# Density, volume per atom and effective electron mass for crystals that contain yttrium

This table gives the density, volume per atom and effective electron mass of 13 crystals that contain yttrium. Every value was computed with AM05 using VASP.

```
crystal    structure  density (g/cm³)  volume per atom (Å³)  electron mass (mₑ)
LuYAl2O6       I-42m             6.99                   9.8                 0.7
LuYAl2O6      P4/mmm             6.97                   9.9                 0.4
LuYAl2O6        Imm2             6.86                  10.0                 0.8
LaYAl2O6        Imm2             5.98                  10.5                 0.8
YV2AlO8          I-4             4.56                  10.5                 3.3
LuYV2O8          I-4             5.92                  11.5                 2.5
YAlInN3         P3m1             6.44                  11.7                 0.4
YSc2In2N5       R-3m             6.43                  12.3                 0.3
Y2AlIn3N6         Cm             6.96                  12.6                 0.1
Y2AlGa3N6         Cm             5.30                  13.0                 0.3
YAl2InN4          Cm             4.85                  13.4                 0.2
Y3GaN4         P-43m             5.06                  16.1                 0.3
CsYCdN2        P-4m2             4.96                  24.3                 0.2
```

Among all entries, YV2AlO8 shows the largest effective electron mass (3.3 mₑ) and Y2AlIn3N6 the smallest (0.1 mₑ). As a rule, though not always, the entries with a larger effective electron mass show a smaller volume per atom. For LuYV2O8 (effective electron mass 2.5 mₑ, volume per atom 11.5 Å³) and LuYAl2O6 (P4/mmm) (effective electron mass 0.4 mₑ, volume per atom 9.9 Å³), the tendency fails: the larger effective electron mass belongs to LuYV2O8, yet its volume per atom is larger. The comparison of YV2AlO8 with LuYAl2O6 (I-42m) runs against the tendency too: effective electron mass is 3.3 mₑ for YV2AlO8 and 0.7 mₑ for LuYAl2O6 (I-42m), so YV2AlO8 has the larger effective electron mass, but volume per atom is 10.5 Å³ for YV2AlO8 and 9.8 Å³ for LuYAl2O6 (I-42m), which makes it larger for YV2AlO8. Of the entries, 6 contain oxygen. Their mean effective electron mass is 1.4 mₑ, against 0.3 mₑ for the remainder.

Not all of these crystals need be makeable, and calculations of this kind do not decide that. Some exist only on paper.